Using GPAW at the PBE level, I obtained the ionisation energy and minimum direct gap for 13 films with (11-20) faces, as tabulated below. For the crystal structures, I relied on a prior relaxation performed with PBEsol.

| crystal | crystal structure | film | ionisation energy (eV) | minimum direct gap (eV) |
|---|---|---|---|---|
| Zn2CdHgS4(11-20) | P3m1 | 7.9 Å | 5.97 | 1.84 |
| MgZnO2(11-20) | P3m1 | 8.2 Å | 5.71 | 2.17 |
| GeTe(11-20) | R3m | 4.2 Å | 4.31 | 0.73 |
| MgCdSeS(11-20) | P3m1 | 4.2 Å | 6.39 | 2.95 |
| MgBeO2(11-20) | P3m1 | 10.5 Å | 5.23 | 3.50 |
| SnPbTe2(11-20) | R-3m | 9.0 Å | 4.53 | 0.68 |
| AlIn2Sb3(11-20) | P3m1 | 6.8 Å | 4.56 | 0.47 |
| BeGeAs2(11-20) | P3m1 | 9.5 Å | 4.95 | 0.71 |
| BeCdSeS(11-20) | R3m | 3.9 Å | 6.25 | 2.82 |
| ZnCdO2(11-20) | – | 8 Å, Cd at the surface | 5.73 | 0.79 |
| GeSe(11-20) | R3m | 3.9 Å | 4.86 | 1.23 |
| ZnCdSe2(11-20) | R3m | 6.2 Å | 5.62 | 1.69 |
| CdHgTeS(11-20) | P3m1 | 8.7 Å | 5.47 | 1.12 |

As a rule, though not without exceptions, the crystals with a higher ionisation energy are also those whose minimum direct gap is larger. An exception: Zn2CdHgS4(11-20) has a higher ionisation energy than MgBeO2(11-20) (5.97 eV against 5.23 eV), yet its minimum direct gap of 1.84 eV is smaller than the 3.50 eV of MgBeO2(11-20).

For MgZnO2(11-20) and ZnCdO2(11-20), the minimum direct gaps (2.17 eV and 0.79 eV) differ clearly, although the ionisation energies (5.71 eV and 5.73 eV) are nearly the same. I find the highest ionisation energy for MgCdSeS(11-20) and the lowest for GeTe(11-20), at 6.39 eV and 4.31 eV respectively. Averaged over the 6 crystals that contain cadmium, the ionisation energy is 5.91 eV. The remaining crystals average 4.88 eV.